Density, band gap and mean nearest-neighbour distance for a set of crystals that contain sulfur

The density, band gap and mean nearest-neighbour distance given below were computed for 13 crystals that contain sulfur at the r2SCAN level, with VASP 6.6.1 used for all runs.

| crystal | density (g/cm³) | band gap (eV) | mean nearest-neighbour distance (Å) |
|---|---|---|---|
| MgHg2Se2S (P3m1) | 7.773 | 0.00 | 2.759 |
| Cd3Te2S (I4/mmm) | 6.630 | 0.00 | 2.793 |
| TaNbW2S8 (Cmm2) | 6.333 | 0.00 | 2.372 |
| AlWSe2S2 (Cmmm) | 5.802 | 0.00 | 2.396 |
| MgZn4S5 (R3m) | 3.679 | 2.83 | 2.342 |
| CaYPS (P4/mmm) | 3.460 | 0.23 | 2.838 |
| MoTeS (R3m) | 6.376 | 0.73 | 2.527 |
| SrS2 (I4/mcm) | 3.491 | 1.70 | 2.437 |
| MgCd2S3 (Immm) | 4.901 | 1.16 | 2.662 |
| ZnS (wurtzite) | 4.134 | 2.80 | 2.333 |
| Ge4PbS5 (I4/mmm) | 4.949 | 0.23 | 2.502 |
| Sn3PbSeS3 (Pm-3m) | 5.951 | 0.00 | 2.953 |
| In2Cu2Te3S (C2) | 5.763 | 0.41 | 2.469 |

The band gap of CaYPS (0.23 eV) and that of SrS2 (1.70 eV) differ clearly, even though their density is almost the same (3.460 g/cm³ and 3.491 g/cm³). A higher density mostly goes together with a smaller band gap in this table. A counterexample is given by MgCd2S3 and CaYPS. Although MgCd2S3 has the higher density (4.901 g/cm³ against 3.460 g/cm³), a larger band gap is obtained for it (1.16 eV against 0.23 eV). A further exception is found for MoTeS and AlWSe2S2: MoTeS has the higher density of the two (6.376 g/cm³ against 5.802 g/cm³), yet its band gap is larger (0.73 eV against 0.00 eV). The 3 crystals that contain selenium have a mean band gap of 0.00 eV. For the remaining crystals it is 1.01 eV. It cannot be concluded from such calculations that every one of these crystals can be synthesised. Some are known only as hypothetical structures.